The table lists the minimum direct gap, density and effective hole mass of 7 crystals that contain indium, calculated with PBE+rVV10L in VASP.

| crystal | minimum direct gap (eV) | density (g/cm³) | hole mass (mₑ) |
|---|---|---|---|
| YAlInN3 (P3m1) | 1.899 | 6.297 | 0.67 |
| YGaInN3 (P3m1) | 1.232 | 7.041 | 0.68 |
| LiLu4InS8 (F-43m) | 0.817 | 5.427 | 0.52 |
| Ga3InSe4 (P3m1) | 0.578 | 4.997 | 0.20 |
| InBSbP (R3m) | 0.550 | 5.237 | 0.14 |
| InP (wurtzite) | 0.542 | 4.643 | 0.13 |
| Al5Ga2InSb2As6 (Pm) | 0.483 | 4.396 | 0.29 |

Crystals with a larger effective hole mass generally have a higher density as well, though not without exception. Compare Al5Ga2InSb2As6 and InBSbP: the effective hole mass is larger for Al5Ga2InSb2As6 (0.29 mₑ as opposed to 0.14 mₑ), yet the density of Al5Ga2InSb2As6 is lower, at 4.396 g/cm³ against 5.237 g/cm³.